## Results: band gap and longitudinal speed of sound for crystals that contain gallium

The table below lists the band gap and longitudinal speed of sound of 13 crystals that contain gallium, which I calculated with PBE+D3 in CP2K 2026.2.

| crystal | structure | band gap (eV) | longitudinal speed of sound (km/s) |
|---|---|---|---|
| GaInS3 | R3c | 0.19 | 4.672 |
| Ga4SbP3 | P-43m | 0.25 | 5.311 |
| GaSb | zinc blende | 0.00 | 4.056 |
| GaAs | zinc blende | 0.21 | 4.801 |
| Al2Ga3Sb3P2 | Imm2 | 0.32 | 4.911 |
| GaAgSe2 | I-42d | 0.28 | 3.757 |
| LiGaSeS | Cm | 0.18 | 4.248 |
| GaGeSn2 | Cm | 0.00 | 3.454 |
| GaP | zinc blende | 1.60 | 5.991 |
| Al3GaSb2As2 | Pm | 0.38 | 4.958 |
| GaAgTe2 | I-42d | 0.25 | 3.410 |
| GaAlN2 | P4/mmm | 0.93 | 9.186 |
| Ga4Sb3P | P-43m | 0.00 | 4.364 |

On the whole, the band gap is larger where the longitudinal speed of sound is higher. An exception is Ga4Sb3P: its longitudinal speed of sound is higher than that of GaAgTe2 (4.364 km/s against 3.410 km/s), yet its band gap is smaller (0.00 eV against 0.25 eV). Replacing one element by the next in its group gives GaP 5.991 km/s, GaAs 4.801 km/s, GaSb 4.056 km/s, so the longitudinal speed of sound falls at each step.